For 9 crystals of space group Pm-3m that contain tellurium, we collect here the elastic constant C44 and shear modulus as calculated with MACE-MPA-0 using MACE.

| crystal | C44 (GPa) | shear modulus (GPa) |
|---|---|---|
| Ca4Te3Se | 23 | 26.7 |
| Ba4TeSe3 | 16 | 21.3 |
| Zn3PbTe4 | 17 | 19.7 |
| Cd3PbTe4 | 15 | 18.3 |
| Ba3GeTe4 | 10 | 16.6 |
| BaCd3Te4 | 11 | 15.4 |
| Li3TlTe3 | 8 | 10.4 |
| Te | 5 | 10.1 |
| Na3TlTe3 | 5 | 8.2 |

There is a general trend for the shear modulus to be higher where the elastic constant C44 is higher. Still, there are departures from the trend, such as Zn3PbTe4 and Ba4TeSe3. Here Zn3PbTe4 has the higher elastic constant C44, at 17 GPa against 16 GPa, while its shear modulus is lower, at 19.7 GPa against 21.3 GPa. The highest shear modulus in the table belongs to Ca4Te3Se (26.7 GPa), and the lowest to Na3TlTe3 (8.2 GPa).